For 7 crystals that contain molybdenum, we calculated elastic constant C44, bulk modulus and elastic constant C13 with PET-OMat-S as implemented in UPET 0.3.1, and the results are collected below. The mean atomic mass column is not a result of the calculations but follows from the formula.

```
crystal,C44 (GPa),bulk modulus (GPa),mean atomic mass (u),C13 (GPa)
Ag6MoSiO8 (R3),15,45.8,56,49
CsFeMoP2 (I-4m2),20,36.3,69,25
In2FeCu4Mo (R-3m),22,125.4,79,84
Al4Ir2Ru2Mo (P3m1),28,158.2,88,131
Ta2VMoSi8 (P4/mmm),171,180.1,61,98
Hf2WMo2C5 (R-3m),199,288.8,79,206
MoB2 (P6_3/mmc),213,308.4,39,177
```

The elastic constant C44 and the bulk modulus tend to go up together: where the elastic constant C44 is higher, the bulk modulus is mostly higher as well. Look at CsFeMoP2 and Ag6MoSiO8 to see that the rule is not strict: CsFeMoP2 has a higher elastic constant C44 (20 GPa against 15 GPa), but a lower bulk modulus (36.3 GPa against 45.8 GPa). The highest elastic constant C44 in the table belongs to MoB2 (213 GPa), the lowest to Ag6MoSiO8 (15 GPa).